## Young's modulus, formation energy and Debye temperature of crystals that contain selenium

Listed here are 15 crystals that contain selenium together with their Young's modulus, formation energy and Debye temperature. The calculations used PBE as implemented in the unnamed plane-wave code.

| crystal | structure | Young's modulus (GPa) | formation energy (eV/atom) | elastic Debye temperature (K) |
|---|---|---|---|---|
| MgZn3Se4 | Pm-3m | 87.3 | −0.6011 | 302 |
| SnPb3Se2S2 | Pmmm | 72.3 | −0.5112 | 219 |
| Zn5TeSe3S | Imm2 | 69.5 | −0.6582 | 267 |
| MgPb2TeSe2 | Immm | 53.6 | −0.6595 | 186 |
| HfPtSe2S2 | Imm2 | 49.0 | −0.8279 | 191 |
| ZnCd5SeS5 | P3m1 | 48.2 | −0.6528 | 222 |
| HfSe2O6 | P2_1/c | 45.2 | −1.6831 | 253 |
| ZnCd2HgSe4 | Cm | 44.9 | −0.5333 | 185 |
| Cd6TeSeS4 | C222 | 43.1 | −0.6024 | 197 |
| Cd6TeSe2S3 | P31m | 41.3 | −0.5949 | 190 |
| Cd3Te2Se | P3m1 | 36.7 | −0.5030 | 164 |
| Na7LiSe4 | P-43m | 35.3 | −1.0766 | 260 |
| Sb2Te2Se | P2_1/m | 24.6 | −0.1580 | 136 |
| Hf3TiSe8 | Pmm2 | 20.9 | −1.1522 | 130 |
| Na3SbSe3S | R3m | 16.6 | −0.7400 | 147 |

Crystals with a higher Debye temperature mostly have a higher Young's modulus as well. The trend does not hold for Na7LiSe4 and MgPb2TeSe2. Although the Debye temperature of Na7LiSe4 is higher (260 K versus 186 K), its Young's modulus is lower (35.3 GPa versus 53.6 GPa). Of all entries, MgZn3Se4 has the highest Young's modulus (87.3 GPa) and Na3SbSe3S the lowest (16.6 GPa). The mean Young's modulus is 62.5 GPa among the 4 crystals that contain zinc and 39.9 GPa among the others.